Computed volume per atom, longitudinal speed of sound, maximum zone-centre phonon frequency without LO shift and transverse speed of sound of crystals of space group Amm2

This table gives calculated values of the volume per atom, longitudinal speed of sound, maximum zone-centre phonon frequency without LO shift and transverse speed of sound for 12 crystals of space group Amm2. The calculations used SevenNet-l3i5 and were carried out in SevenNet 0.13.0.

```
crystal,volume per atom (Å³),longitudinal speed of sound (km/s),"max. phonon at Γ, no LO shift (cm⁻¹)",transverse speed of sound (km/s)
Cu4Au3PdSn4,18.4,3.3,187.69,1.304
Ba2Fe4Se3S3,21.5,3.4,383.96,1.580
In3AuAs3P,27.6,3.6,286.28,1.813
In4SbP3,28.9,4.0,312.55,2.281
Zr2HfNbO8,11.5,5.5,648.91,2.309
CaTaNb2O6,12.9,5.4,644.22,2.498
TiCoSi4,13.3,6.3,448.91,2.653
ZrTa3Si8,15.5,5.7,384.47,2.777
KScSn2O6,13.7,6.0,718.31,3.103
TaSbO5,14.1,6.4,856.54,3.183
MnCoB2,7.9,7.9,672.88,3.918
B4AsP3,12.3,7.8,681.25,4.269
```

Crystals with a larger volume per atom generally have a lower longitudinal speed of sound, although the relation is not strict. A counterexample is provided by TaSbO5 and Zr2HfNbO8. With a volume per atom of 14.1 Å³, TaSbO5 exceeds the 11.5 Å³ of Zr2HfNbO8 in this respect, yet its longitudinal speed of sound is higher: 6.4 km/s, as opposed to 5.5 km/s for Zr2HfNbO8. A comparison of averages gives a mean volume per atom of 22.9 Å³ for the 3 crystals that contain phosphorus, against 14.3 Å³ for all other entries.